Point defects in crystals that contain aluminium: defect formation energy and density of states near the Fermi level

This page collects calculated values of defect formation energy and density of states near the Fermi level for 15 point defects in crystals that contain aluminium. All calculations were carried out in CP2K with PBE.

```
crystal      crystal structure                                                                                                defect  defect formation energy (eV)  DOS within 0.4 eV of the Fermi level (states/eV per atom)
AlGa5Ru6                  Pmmm                                                            Ga vacancy (site 2 of 3), cell of 23 atoms                          3.04                                                       1.00
Al4RhIr                 I4/mmm                                                                          Rh vacancy, cell of 23 atoms                          2.73                                                       0.39
AlGaSbP                    R3m                                                                           P vacancy, cell of 27 atoms                          2.60                                                       0.22
ScAl2              cubic Laves                                                                   Al-on-Sc antisite, cell of 24 atoms                          2.47                                                       0.51
Al4CuIrRu2                Pmmm                                                                   Al-on-Ir antisite, cell of 32 atoms                          1.91                                                       0.32
Sc4Al2CuIr                R-3m  Sc vacancy (next to 4 Al, 3 Cu and 1 Ir), +0.5% biaxial strain in the (0001) plane, cell of 31 atoms                          1.78                                                       0.65
AlGaNi2                Heusler                                                                          Ga vacancy, cell of 31 atoms                          1.76                                                       0.50
Al4CuRh                   I422                                                                          Al vacancy, cell of 23 atoms                          1.58                                                       0.42
GaAlP2                  P4/mmm                                            Al-on-P antisite (next to 4 Al and 2 Ga), cell of 32 atoms                          1.17                                                       0.36
Al5Cu2AgIr2                 Cm                                                           Cu vacancy (10-fold site), cell of 29 atoms                          1.13                                                       0.37
AlCu                      R-3m                                                                          Al vacancy, cell of 31 atoms                          1.10                                                       0.35
Ti2NbAl5                  Pmm2              Nb-on-Al antisite (site 2 of 5), −3% biaxial strain in the (100) plane, cell of 32 atoms                          0.86                                                       0.58
Al13Os4                   C2/m                                                     Os-on-Al antisite (site 5 of 7), cell of 34 atoms                          0.80                                                       0.26
TiAl4Cu                   Cmmm                                                     Ti-on-Al antisite (site 5 of 5), cell of 24 atoms                          0.63                                                       0.52
Al2RuB6                   R-3m                                                                           B vacancy, cell of 35 atoms                          0.00                                                       0.25
```

Among the crystals listed, the Ga vacancy in AlGa5Ru6 has the highest density of states near the Fermi level, at 1.00 states/eV per atom, while the P vacancy in AlGaSbP has the lowest, at 0.22 states/eV per atom. In this set of crystals, the density of states near the Fermi level shows no clear dependence on the defect formation energy. Each defect is neutral, and its energy is stated for atoms exchanged with the pure elements.